For 6 point defects in crystals that contain oxygen, the maximum atomic spin moment and gap between filled and empty levels were calculated with LDA, using SIESTA 5.4.2, and are given below. Before these calculations, all structures had been relaxed with rev-vdW-DF2.

| crystal | crystal structure | defect | max. spin moment of an atom (μB) | gap between filled and empty levels (eV) |
|---|---|---|---|---|
| WO2 | P6_3/mmc | W interstitial, cell of 25 atoms | 0.0 | 0.000 |
| MgSnO3 | R3m | Al-doped, +2% biaxial strain in the (0001) plane, cell of 35 atoms | 0.2 | 0.000 |
| BiIO | P4/nmm | Ge-doped, cell of 24 atoms | 0.4 | 0.151 |
| MoO3 | P2_1/m | 8.33% N | 0.6 | 0.047 |
| ZnPb2O3 | P4mm | 25% In | 0.4 | 0.000 |
| NiPO3 | C2/m | O vacancy (site 2 of 2), cell of 29 atoms | 1.5 | 0.159 |

Crystals with a larger gap between filled and empty levels mostly had a larger maximum atomic spin moment as well. One counterexample was Ge-doped BiIO, whose gap between filled and empty levels of 0.151 eV was larger than that of MoO3 with 8.33% N, at 0.047 eV. Its maximum atomic spin moment, 0.4 μB, was nevertheless smaller than the 0.6 μB found for MoO3 with 8.33% N.